## Point defects in crystals that contain sodium: outward shift of the neighbours, maximum shift of a host atom and defect formation energy

The following table brings together 9 point defects in crystals that contain sodium, with outward shift of the neighbours, maximum shift of a host atom and defect formation energy for each, as calculated with PBEsol in the program VASP.

```
crystal,crystal structure,defect,mean outward shift of neighbours (Å),max. shift of a host atom (Å),defect formation energy (eV)
Na2AlCoO4,C2/m,"O vacancy (next to 2 Al and 1 Co), cell of 31 atoms",0.02,0.1,5.19
NaAlSi,P4/nmm,"Si-on-Al antisite, cell of 24 atoms",-0.07,0.1,0.52
NaRhO2,R-3m,"Na vacancy, −3% biaxial strain in the (0001) plane, cell of 27 atoms",0.04,0.1,1.77
Cs2NaBiF6,P4/mmm,"F vacancy (6-fold site), cell of 29 atoms",0.18,0.5,4.84
Na2Ti2Sb2O,I4/mmm,"Na vacancy, cell of 34 atoms",-0.03,0.1,0.97
Na2TaNbO6,R-3,"Na-on-Nb antisite, cell of 40 atoms",0.15,0.4,13.73
Na3CuO2,Ibam,"Cu vacancy, cell of 23 atoms",0.43,0.4,1.54
Na4MgAu,I422,"Au vacancy, cell of 23 atoms",0.01,0.1,1.28
Na6AsPS8,P-4,"As-on-S antisite (next to 1 P), cell of 32 atoms",0.05,0.2,2.46
```

As a rule, crystals with a larger outward shift of the neighbours here also have a larger maximum shift of a host atom, though the pattern is not without exceptions. The Cu vacancy in Na3CuO2 and the F vacancy in Cs2NaBiF6 go against the tendency: the Cu vacancy in Na3CuO2 has the larger outward shift of the neighbours of the two (0.43 Å against 0.18 Å), while its maximum shift of a host atom is smaller (0.4 Å against 0.5 Å). At one end of the range stands the Cu vacancy in Na3CuO2, whose outward shift of the neighbours of 0.43 Å is the largest here. At the other end is the Si-on-Al antisite in NaAlSi, with -0.07 Å. Each defect is neutral, and its energy is given for atoms traded with the pure elements.